For 7 crystals of space group I4/mmm that contain nitrogen, the formation energy, density of states near the Fermi level and lattice parameter a were calculated with PBE, using CP2K 2026.2, and are listed below. The calculations do not determine the mean atomic mass, which the formula gives.

| crystal | mean atomic mass (u) | formation energy (eV/atom) | DOS within 0.2 eV of the Fermi level (states/eV per atom) | a (Å) |
|---|---|---|---|---|
| Ti2VCN2 | 31.1 | -1.32 | 0.421 | 2.98 |
| Ti5C2N3 | 30.5 | -1.46 | 0.349 | 3.03 |
| ZrCr2N3 | 39.5 | -0.93 | 0.262 | 3.10 |
| ZrW2N3 | 83.5 | -0.50 | 0.516 | 3.12 |
| ZrHf4N5 | 87.5 | -1.86 | 0.308 | 3.21 |
| Hf5C2N3 | 95.8 | -1.60 | 0.231 | 3.22 |
| Zr5C2N3 | 52.2 | -1.50 | 0.272 | 3.28 |

The lattice parameter a and the mean atomic mass tend to rise together: where the lattice parameter a is larger, the mean atomic mass is mostly higher as well. Zr5C2N3 and ZrHf4N5 depart from this tendency. The lattice parameter a of Zr5C2N3 is larger (3.28 Å against 3.21 Å), but its mean atomic mass is lower (52.2 u against 87.5 u). Zr5C2N3 shows the largest lattice parameter a in the table, 3.28 Å. The smallest lattice parameter a, 2.98 Å, belongs to Ti2VCN2.